Calculated band gaps of crystals of three elements

Calculations with rev-vdW-DF2 in CP2K give the band gaps of 8 crystals of three elements, collected in the table. All structures had been relaxed with PBE+D3(BJ) prior to these calculations. Mean atomic masses follow from the composition and are not outputs of the calculations.

| crystal | structure | mean atomic mass (u) | band gap (eV) |
|---|---|---|---|
| W2Se3S | P3m1 | 106.1 | 0.778 |
| WMoSe4 | P-6m2 | 99.3 | 0.752 |
| W4Se7S | P3m1 | 110.0 | 0.706 |
| Mo2TeSe3 | P3m1 | 92.7 | 0.548 |
| TiPtS4 | P2/m | 61.9 | 0.228 |
| ReMo3S8 | Pmm2 | 60.9 | 0.000 |
| NbBiC2 | P3m1 | 81.5 | 0.000 |
| ZrReSe4 | P-6m2 | 98.9 | 0.000 |

Crystals with a higher mean atomic mass tend to have a larger band gap as well. Compared with TiPtS4, ZrReSe4 has a higher mean atomic mass, 98.9 u against 61.9 u, and nevertheless a smaller band gap, 0.000 eV against 0.228 eV. A nearly equal mean atomic mass does not imply a similar band gap: WMoSe4 and ZrReSe4 show 99.3 u and 98.9 u, but 0.752 eV and 0.000 eV.